**Volume per atom, minimum direct gap and density of crystals that contain lithium**

Calculations with PBEsol, run in Quantum ESPRESSO, supply the volume per atom, minimum direct gap and density of the 11 crystals that contain lithium in the table. The mean atomic mass does not come from the calculations but follows directly from the formula.

```
crystal,volume per atom (Å³),minimum direct gap (eV),density (g/cm³),mean atomic mass (u)
Na3Li2F5 (I4/mmm),10.99,6.330,2.7,17.8
LiCdCl3 (cubic perovskite),26.82,2.682,2.8,45.1
Li2WO4 (spinel),10.69,4.709,5.8,37.4
Li2W2O7 (P-1),12.35,3.609,6.0,44.9
Sr2LiReO6 (Fm-3m),11.85,1.884,6.5,46.4
Li2TeH2O (Pm),13.04,0.704,3.4,26.6
CaLi2SiO4 (I-42m),10.17,5.864,3.0,18.3
NaLi2As (Heusler),16.23,1.599,2.9,27.9
LiBiF6 (R-3),13.83,2.836,5.0,41.2
LiLaSb2O7 (I-4m2),13.69,0.315,5.5,45.6
LiMnF3 (R-3),11.00,2.726,3.6,23.8
```

Of all entries, Na3Li2F5 shows the largest minimum direct gap (6.330 eV), while LiLaSb2O7 shows the smallest (0.315 eV). A larger volume per atom usually goes with a smaller minimum direct gap, although the trend is not strict. One exception involves LiCdCl3 and Li2TeH2O. Although LiCdCl3 has the larger volume per atom, with 26.82 Å³ against 13.04 Å³, its minimum direct gap of 2.682 eV is larger than that of Li2TeH2O, 0.704 eV. Na3Li2F5 and LiMnF3 have nearly the same volume per atom, 10.99 Å³ and 11.00 Å³, but their minimum direct gap differs clearly: 6.330 eV against 2.726 eV.